For 16 crystals of space group P6_3/mmc, the elastic constant C44 and elastic constant C13 were calculated with PBEsol using VASP 6.6.1, and the results are given below.

```json
[
  {"crystal": "LiAuSn", "C44 (GPa)": 9, "C13 (GPa)": 37.65},
  {"crystal": "RbO", "C44 (GPa)": 16, "C13 (GPa)": 14.46},
  {"crystal": "KNbO2", "C44 (GPa)": 75, "C13 (GPa)": 56.80},
  {"crystal": "RbAuTe", "C44 (GPa)": 11, "C13 (GPa)": 10.95},
  {"crystal": "WB2", "C44 (GPa)": 239, "C13 (GPa)": 200.85},
  {"crystal": "GaHgO2", "C44 (GPa)": 14, "C13 (GPa)": 58.82},
  {"crystal": "NaTaO2", "C44 (GPa)": 81, "C13 (GPa)": 58.50},
  {"crystal": "BaLiBi", "C44 (GPa)": 26, "C13 (GPa)": 19.16},
  {"crystal": "ReB2", "C44 (GPa)": 278, "C13 (GPa)": 138.18},
  {"crystal": "SrAl2As2", "C44 (GPa)": 37, "C13 (GPa)": 32.26},
  {"crystal": "AlAuS2", "C44 (GPa)": 12, "C13 (GPa)": 55.58},
  {"crystal": "Li2MgSn", "C44 (GPa)": 15, "C13 (GPa)": 0.33},
  {"crystal": "NbPt3", "C44 (GPa)": 76, "C13 (GPa)": 187.86},
  {"crystal": "Hf2GaC", "C44 (GPa)": 103, "C13 (GPa)": 79.11},
  {"crystal": "SiSn", "C44 (GPa)": 31, "C13 (GPa)": 28.42},
  {"crystal": "SrIF", "C44 (GPa)": 21, "C13 (GPa)": 19.98}
]
```

A higher elastic constant C13 is, as a rule, accompanied by a higher elastic constant C44. Compare LiAuSn and RbO: the elastic constant C13 is 37.65 GPa for LiAuSn and 14.46 GPa for RbO, while the elastic constant C44 is 9 GPa and 16 GPa. So the crystal with the higher elastic constant C13 here has the lower elastic constant C44.

GaHgO2 and SrAl2As2 also break the tendency: GaHgO2 has the higher elastic constant C13 (58.82 GPa against 32.26 GPa), yet its elastic constant C44 is lower (14 GPa against 37 GPa). Of all entries, ReB2 has the highest elastic constant C44 (278 GPa) and LiAuSn the lowest (9 GPa).